For each of 12 crystals that contain arsenic, the Poisson's ratio and formation energy were calculated with SevenNet-l3i5 using SevenNet and are given in the table below.

```
crystal       structure  Poisson's ratio  formation energy (eV/atom)
In6AsN5            P31m             0.34                       0.100
Al2B2SbAs3           Cm             0.27                      −0.022
NiAs3              Im-3             0.34                      −0.220
AlGa2InSbAs3         Cm             0.30                      −0.292
Al3SbAs2         C222_1             0.31                      −0.361
Ga2AsP            I-42d             0.28                      −0.388
Nb2As3             C2/m             0.31                      −0.515
Mo3AsP2             R32             0.34                      −0.518
Al3AgAs2Se2       P-4m2             0.38                      −0.538
Sc2ZrAs2S2         Pmmm             0.29                      −1.341
Li2BiAsF12          P-1             0.18                      −2.313
YAsO4          I4_1/amd             0.32                      −2.365
```

For these crystals, the Poisson's ratio is not a useful indicator of the formation energy. The extremes of formation energy are 0.100 eV/atom for In6AsN5 and −2.365 eV/atom for YAsO4.